A look at Fermi velocity and density of states near the Fermi level in crystals of two elements

Using FLEUR and PBEsol, we calculated the Fermi velocity and density of states near the Fermi level for 7 crystals of two elements, and the table shows the results. The crystal structures were relaxed beforehand with PBE, a different method from the one used for these values. The mean atomic mass is simply worked out from the formula, not calculated like the other properties.

| crystal | mean atomic mass (u) | mean Fermi velocity (×10⁵ m/s) | DOS within 0.2 eV of the Fermi level (states/eV per atom) |
|---|---|---|---|
| AgRu (WC type) | 104.5 | 3.177 | 1.43 |
| In2Pt (antifluorite) | 141.6 | 10.913 | 0.40 |
| MnAu2 (I4/mmm) | 149.6 | 7.853 | 0.33 |
| AgSn3 (P-6m2) | 116.0 | 9.535 | 0.47 |
| LiHg (WC type) | 103.8 | 9.253 | 0.43 |
| AlSn2 (I4/mmm) | 88.1 | 10.772 | 0.57 |
| MoB2 (P6/mmm) | 39.2 | 6.427 | 0.49 |

- Here mean atomic mass and density of states near the Fermi level pull in opposite directions. Where the mean atomic mass is higher, the density of states near the Fermi level is usually lower.
- The trend does not hold for AgRu and MoB2. With 104.5 u against 39.2 u, AgRu is the one whose mean atomic mass is higher, but its density of states near the Fermi level is higher (1.43 states/eV per atom against 0.49 states/eV per atom).
- Of all the crystals here, AgRu has the highest density of states near the Fermi level (1.43 states/eV per atom) and MnAu2 the lowest (0.33 states/eV per atom).
- Take AgRu and LiHg. Their mean atomic masses are almost equal, at 104.5 u and 103.8 u, while their densities of states near the Fermi level, at 1.43 states/eV per atom and 0.43 states/eV per atom, are clearly different.